The table below lists the shear modulus and minimum direct gap of 12 crystals that contain mercury, calculated with PBEsol in VASP.

\begin{tabular}{lrrr}
\hline
crystal & structure & shear modulus (GPa) & minimum direct gap (eV) \\
\hline
KHgAs3O6 & R3 & 8.06 & 1.75 \\
Mg3HgSe2S2 & Cmm2 & 15.89 & 1.47 \\
Be3HgSeS3 & P3m1 & 41.68 & 1.14 \\
Mg2HgSe2S & I-4m2 & 15.23 & 1.02 \\
Ta2Hg2O7 & Fd-3m & 76.42 & 1.00 \\
Li2HgSiTe3S & Cm & 11.99 & 0.71 \\
Mg3Hg2Te5 & I-4m2 & 12.51 & 0.67 \\
ZnCd2HgS4 & P-4m2 & 19.80 & 0.66 \\
MgCd2HgSe4 & Cm & 14.93 & 0.52 \\
MgZnHgTe3 & P3m1 & 14.88 & 0.43 \\
MgHgSe2 & P6\_3mc & 14.05 & 0.22 \\
Cd2HgSeS2 & Imm2 & 16.27 & 0.21 \\
\hline
\end{tabular}

Of all entries, Ta2Hg2O7 shows the highest shear modulus, 76.42 GPa, and KHgAs3O6 the lowest, 8.06 GPa. A comparison of the minimum direct gap with the shear modulus reveals no clear trend for the crystals listed.